I calculated the Young's modulus, volume per atom and bulk modulus of 9 crystals of space group Pmm2 with Stillinger-Weber in LAMMPS. The results are in the table.

| crystal | Young's modulus (GPa) | volume per atom (Å³) | bulk modulus (GPa) |
|---|---|---|---|
| Zn2CdHgTe2Se2 | 60.71 | 28.0 | 55.49 |
| Hg4Te3Se | 40.69 | 32.2 | 44.16 |
| Zn4Te3Se | 68.01 | 26.9 | 63.66 |
| Cd3TeSeS | 72.06 | 28.6 | 51.06 |
| ZnCd3SeS3 | 98.09 | 24.3 | 65.02 |
| Zn3CdTeSe3 | 79.83 | 25.4 | 66.86 |
| Cd4Te3Se | 56.58 | 32.3 | 44.89 |
| Cd2Hg2SeS3 | 77.23 | 25.7 | 61.36 |
| Zn2Cd2Te2SeS | 71.65 | 27.2 | 60.52 |

The bulk modulus and the volume per atom mostly run opposite: where the bulk modulus is higher, the volume per atom tends to be smaller. Not every pair follows the tendency. Zn4Te3Se has a higher bulk modulus than Cd2Hg2SeS3 (63.66 GPa against 61.36 GPa), yet its volume per atom of 26.9 Å³ is larger than the 25.7 Å³ of Cd2Hg2SeS3. The 5 crystals that contain zinc have a mean bulk modulus of 62.31 GPa. For the others the mean is 50.37 GPa.